**Crystals that contain strontium: formation energy, minimum direct gap and effective electron mass**

Each row of the table is one of 9 crystals that contain strontium, and the columns give the formation energy, minimum direct gap and effective electron mass. These numbers were not measured but calculated, with PBEsol in VASP 6.6.1. Calculations like these cannot show whether all of the crystals can be made, and some of them have so far existed only on paper.

```
crystal              formation energy (eV/atom)  minimum direct gap (eV)  electron mass (mₑ)
SrCa4S5 (R-3m)                            −2.20                      2.9                0.40
BaSrF4 (P4/nmm)                           −3.93                      6.8                0.50
SrSnNCl (R3m)                             −0.97                      1.6                0.31
Ba2SrZr3O9 (P4/mmm)                       −3.38                      3.4                0.49
SrCa3Nb2O9 (P-3m1)                        −2.90                      3.0                0.72
Sr2CaTeO6 (C2/m)                          −2.50                      3.6                0.49
Sr2Br2O (Cmmm)                            −2.37                      3.5                0.41
Sr3GeSe (P3m1)                            −0.87                      0.5                0.17
NaSrCO3F (P-6m2)                          −2.38                      3.6                0.67
```

There is a tendency in the table: where the formation energy is higher, the minimum direct gap is usually smaller. It is a tendency, not a strict law, so some crystals may not follow it. NaSrCO3F does not follow this pattern. Its formation energy of −2.38 eV/atom is higher than the −3.38 eV/atom of Ba2SrZr3O9, yet its minimum direct gap, 3.6 eV, is larger than that of Ba2SrZr3O9 (3.4 eV). The minimum direct gap spans a range from 0.5 eV for Sr3GeSe up to 6.8 eV for BaSrF4. These are the smallest and largest values in the table.